**Films with (11-20) faces: electron affinity, ionisation energy and minimum direct gap**

The table below lists the electron affinity, ionisation energy and minimum direct gap of 8 films with (11-20) faces, calculated with LAK in VASP 6.6.1. Structural relaxation had been performed separately, with PBE, before the values reported here were computed.

```
crystal         crystal structure             film  electron affinity (eV)  ionisation energy (eV)  minimum direct gap (eV)
Al5AsP4(11-20)                R3m            7.9 Å                     4.1                   6.040                      2.1
MgCdSeS(11-20)                R3m            8.4 Å                     3.7                   6.574                      2.8
GaAlP2(11-20)                 R3m            3.9 Å                     3.6                   6.190                      2.7
MgSiN2(11-20)                P3m1            9.3 Å                     2.8                   4.946                      2.2
CaGaGeH(11-20)               P3m1            4.2 Å                     3.4                   4.190                      1.3
SiGe2Sn(11-20)                R3m  6.3 Å, H-capped                     3.2                   4.925                      1.9
CdHgS2(11-20)                 R3m            8.4 Å                     4.6                   6.168                      1.6
MgCdTe2(11-20)                R3m            7.0 Å                     3.4                   5.701                      2.3
```

Of all crystals listed, MgCdSeS(11-20) shows the largest minimum direct gap (2.8 eV). At the other end of the range stands CaGaGeH(11-20), with 1.3 eV. Ordering the crystals by ionisation energy shows that the minimum direct gap mostly follows. Those with a higher ionisation energy usually have a larger minimum direct gap. A counterexample is provided by CdHgS2(11-20) and MgSiN2(11-20). The former has the higher ionisation energy, 6.168 eV as opposed to 4.946 eV, but the smaller minimum direct gap, 1.6 eV as opposed to 2.2 eV. Although the ionisation energy of GaAlP2(11-20) (6.190 eV) is close to that of CdHgS2(11-20) (6.168 eV), the two differ clearly in minimum direct gap, with 2.7 eV against 1.6 eV. Averaged over the 3 crystals that contain magnesium, the minimum direct gap is 2.4 eV. The average for the other crystals is 1.9 eV.